Densities of states near the Fermi level of crystals of space group Cm

The following table contains calculated values of the densities of states near the Fermi level for 10 crystals of space group Cm. The calculations were carried out in VASP with r2SCAN. The structures used here were obtained beforehand by relaxation with PBEsol. The mean atomic mass in the table is not a result of the calculations but follows from the formula.

```
crystal     mean atomic mass (u)  DOS within 0.2 eV of the Fermi level (states/eV per atom)
GaInSb2                    107.0                                                      0.376
Ta3Nb2C5                    78.9                                                      0.766
ZrCu                        77.4                                                      0.923
ZrPt2GeN4                   76.3                                                      0.390
NbWAsP3                     74.1                                                      0.384
Zr2Hf2NbN5                  70.2                                                      0.248
Al5CoIr                     55.2                                                      0.400
Ga3InAsN3                   55.1                                                      0.063
LaTi2BiO6                   54.0                                                      0.192
Si2Ge3C                     47.7                                                      0.073
```

Crystals with a higher density of states near the Fermi level mostly have a higher mean atomic mass as well. This does not hold for Al5CoIr and GaInSb2. The density of states near the Fermi level of Al5CoIr is higher (0.400 states/eV per atom against 0.376 states/eV per atom), but its mean atomic mass is lower (55.2 u against 107.0 u). ZrCu is found to have the highest density of states near the Fermi level in the table (0.923 states/eV per atom), while Ga3InAsN3 has the lowest (0.063 states/eV per atom).